# Band gaps across crystals of space group Fm-3m

This section reports the band gaps of 16 crystals of space group Fm-3m. The values were computed at the revPBE level using FLEUR MaX-R8.1. Each crystal structure had first been relaxed using PBEsol. The column of mean atomic masses is derived from the formula, not from the calculations.

| crystal | mean atomic mass (u) | band gap (eV) |
|---|---|---|
| KB3H3 | 10.65 | 5.078 |
| Na6CdCl8 | 35.60 | 4.452 |
| CsB3H3 | 24.05 | 4.342 |
| Ca2HfSnO6 | 47.34 | 3.928 |
| Ba2ZnTeO6 | 56.36 | 1.036 |
| Na3P | 24.99 | 0.798 |
| Na3Sb | 47.68 | 0.634 |
| Li3Bi | 57.45 | 0.392 |
| Na3As | 35.97 | 0.344 |
| Cu6AuPt | 96.67 | 0.000 |
| Ni7Au | 75.98 | 0.000 |
| BaSrRu2O6 | 52.31 | 0.000 |
| Ni7Cu | 59.30 | 0.000 |
| ScB12 | 13.44 | 0.000 |
| Ni7Ru | 63.99 | 0.000 |
| Na3Bi | 69.49 | 0.000 |

In the sequence Na3P 0.798 eV, Na3As 0.344 eV, Na3Sb 0.634 eV, Na3Bi 0.000 eV, the band gap does not change monotonically. Where the band gap is larger, the mean atomic mass is mostly lower. Ba2ZnTeO6 and ScB12 run against this tendency. Ba2ZnTeO6 has the larger band gap (1.036 eV against 0.000 eV), yet its mean atomic mass is higher (56.36 u against 13.44 u). The 3 crystals that contain boron have a mean band gap of 3.140 eV. For the others, the mean is 0.891 eV. Measured band gaps are usually larger than those calculated with revPBE.